# Calculated elastic constant C44, entropy at 298 K and longitudinal speed of sound of crystals of space group P4/mmm that contain carbon

Listed: elastic constant C44, entropy at 298 K and longitudinal speed of sound of 9 crystals of space group P4/mmm that contain carbon. All values were calculated with PET-OMAD-S in UPET.

```
crystal	C44 (GPa)	entropy at 298 K (J/(K·mol of atoms))	longitudinal speed of sound (km/s)
TiVC2	141	13.6	9.4
HfTiC2	131	17.4	7.0
TiTaC2	131	16.6	7.0
ZrTaC2	126	18.5	6.7
TiTa3C4	124	19.5	6.5
HfNbC2	123	19.0	6.6
ZrTiC2	115	15.8	8.4
Ta3NbC4	105	22.8	6.2
HfTaCN	101	22.4	5.8
```

The elastic constant C44 ranges from 101 GPa for HfTaCN to 141 GPa for TiVC2. As a rule, the longitudinal speed of sound rises with the elastic constant C44 in this table. An exception is ZrTaC2: its elastic constant C44 is higher than that of ZrTiC2 (126 GPa against 115 GPa), yet its longitudinal speed of sound is lower (6.7 km/s against 8.4 km/s). Mean elastic constant C44: 128 GPa for the 5 crystals that contain titanium, 114 GPa for all others.